The following 12 films with (10-10) faces are shown with work function and density of states near the Fermi level. The calculations used revPBE and were run in SIESTA 5.4.2. Before these calculations, all crystal structures had been relaxed with PBE.

| crystal | crystal structure | film | work function (eV) | DOS within 0.2 eV of the Fermi level (states/eV per atom) |
|---|---|---|---|---|
| Ni3Au(10-10) | – | 9 Å, Au at the surface | 5.06 | 1.586 |
| Ni3Cu(10-10) | – | 9 Å, Cu at the surface | 4.72 | 1.607 |
| Al5W(10-10) | P6_322 | 12.8 Å | 3.83 | 0.341 |
| TiTa2C3(10-10) | P-3m1 | 10.9 Å | 3.96 | 0.300 |
| HfTi2C3(10-10) | P-3m1 | 10.9 Å | 3.45 | 0.467 |
| Cu5W(10-10) | P6_322 | 11.7 Å | 3.85 | 0.830 |
| Ta2VC3(10-10) | P-3m1 | 10.8 Å | 3.78 | 0.370 |
| Ni(10-10) | – | 9 Å, Ni at the surface | 4.64 | 1.874 |
| ZnCo(10-10) | P6/mmm | 15.5 Å | 4.14 | 0.778 |
| Re2N(10-10) | P6_3/mmc | 5.0 Å | 4.62 | 0.544 |
| Ni3Pt(10-10) | – | 9 Å, Pt at the surface | 5.30 | 1.703 |
| Nb2C(10-10) | CdI2 type | 16.3 Å | 2.58 | 0.591 |

At 5.30 eV, the work function of Ni3Pt(10-10) is the largest here. The work function of Nb2C(10-10), 2.58 eV, is the smallest. Crystals with a larger work function mostly have a higher density of states near the Fermi level too. One exception is TiTa2C3(10-10) against Nb2C(10-10). TiTa2C3(10-10) has the larger work function (3.96 eV against 2.58 eV), but its density of states near the Fermi level is lower: 0.300 states/eV per atom against 0.591 states/eV per atom. The work function of Ni(10-10) (4.64 eV) is close to that of Re2N(10-10) (4.62 eV). The density of states near the Fermi level, though, is 1.874 states/eV per atom for Ni(10-10) and 0.544 states/eV per atom for Re2N(10-10).